Here are 11 films that contain tellurium with their electron affinity, surface energy and band gap. The values were calculated with PBE, using Quantum ESPRESSO 7.5.

\begin{tabular}{lrrrrr}
\hline
crystal & crystal structure & film & electron affinity (eV) & surface energy (J/m²) & band gap (eV) \\
\hline
Hg5Te3Se2(100) & C2 & 15.4 Å & 5.0 & 0.2 & 0.4 \\
HgTe(10-10) & P3\_121 & 14.9 Å & 4.3 & 0.1 & 0.8 \\
ZnCdHgTe3(010) & Cm & 9.2 Å & 4.0 & 0.2 & 1.1 \\
Pb3TeSeS(11-20) & P3m1 & 6.6 Å & 3.9 & 0.4 & 0.7 \\
BiSbTe2S(010) & C2/m & 4.2 Å & 3.7 & 0.1 & 1.4 \\
ZnTe(110) & zinc blende & 8.7 Å & 3.5 & 0.2 & 1.8 \\
Mg2Zn2HgTe5(11-20) & R3m & 4.5 Å & 3.4 & 0.2 & 2.1 \\
Y2Te2O(11-20) & P-6m2 & 8.0 Å & 3.4 & 0.2 & 0.9 \\
AlAgTeSe(010) & Cc & 4.4 Å & 3.3 & 0.2 & 2.6 \\
Zn4CdTe4S(100) & Imm2 & 4.3 Å & 3.3 & 0.2 & 2.3 \\
SrMgTeSe(11-20) & R3m & 8.7 Å & 2.8 & 0.4 & 1.8 \\
\hline
\end{tabular}

The electron affinity is largest for Hg5Te3Se2(100) (5.0 eV) and smallest for SrMgTeSe(11-20) (2.8 eV). The band gap and the electron affinity mostly move in opposite directions here, with a larger band gap usually meaning a smaller electron affinity. An example that does not fit is BiSbTe2S(010), whose band gap of 1.4 eV is larger than the 0.9 eV of Y2Te2O(11-20), while its electron affinity, at 3.7 eV, is larger than the 3.4 eV of Y2Te2O(11-20). The 4 crystals that contain mercury have a mean electron affinity of 4.2 eV, the others one of 3.4 eV.